## Calculated values of maximum zone-centre phonon frequency without LO shift and shear modulus for crystals that contain aluminium

The table below lists the maximum zone-centre phonon frequency without LO shift and shear modulus of 12 crystals that contain aluminium, which I calculated with SevenNet-l3i5 in SevenNet 0.13.0.

```
crystal              max. phonon at Γ, no LO shift (cm⁻¹)  shear modulus (GPa)
AlGa3Ag4Te8 (C2)                                      284                13.03
AlIn2P2N (Imm2)                                       442                29.79
AlInCu2O4 (P2/m)                                      700                52.72
ScAl5N6 (R3)                                          751                93.04
Al5CuPt (Cm)                                          362                30.73
CaLaAlO4 (I4mm)                                       677                74.08
AlGaIn3N5 (Cm)                                        650                63.75
YAlO3 (R3)                                            641                68.42
Al2In4Sb3N3 (Cm)                                      690                12.17
Zr3Al3PdIr2 (P-62m)                                   309                25.88
Al4Ni3Pt (Pm)                                         364                50.75
AlGa4InN6 (P3m1)                                      755                83.76
```

In general, the maximum zone-centre phonon frequency without LO shift is higher where the shear modulus is higher, though not in every case. The tendency does not hold for Al4Ni3Pt and Al2In4Sb3N3. The shear modulus of Al4Ni3Pt is higher (50.75 GPa, against 12.17 GPa for Al2In4Sb3N3). Its maximum zone-centre phonon frequency without LO shift is lower (364 cm⁻¹, against 690 cm⁻¹). These calculations do not show whether all of these crystals can be made. Some of them exist only on paper.